Each row gives the static permittivity, band gap and birefringence of one of 9 crystals that contain potassium, as calculated with r2SCAN+D3(BJ)-ATM in the unnamed code.

```
crystal            structure  static relative permittivity  band gap (eV)  birefringence, extraordinary less ordinary index
KNaNb2O6                 R3m                            61            2.7                                           −0.0883
RbKNb2O6                 R3m                            28            2.8                                           −0.1107
K2Al2Sb2O7             P-3m1                             7            3.8                                           −0.1072
K3TaO8                 I-42m                             9            4.0                                            0.0225
KBrO3                    R3m                             6            4.1                                           −0.1348
K2BrClO6                 R3m                             6            4.8                                           −0.1301
KClO3                    R3m                             5            5.5                                           −0.1204
KF                 rock salt                             5            7.0                                            0.0000
KMgF3       cubic perovskite                             6            8.4                                            0.0000
```

On the whole, as static permittivity rises, band gap falls, with some departures. Compare KMgF3 with KClO3: static permittivity 6 against 5, band gap 8.4 eV against 5.5 eV. The static permittivity of KMgF3 is higher, yet its band gap is larger. The largest band gap in the table belongs to KMgF3 (8.4 eV), the smallest to KNaNb2O6 (2.7 eV).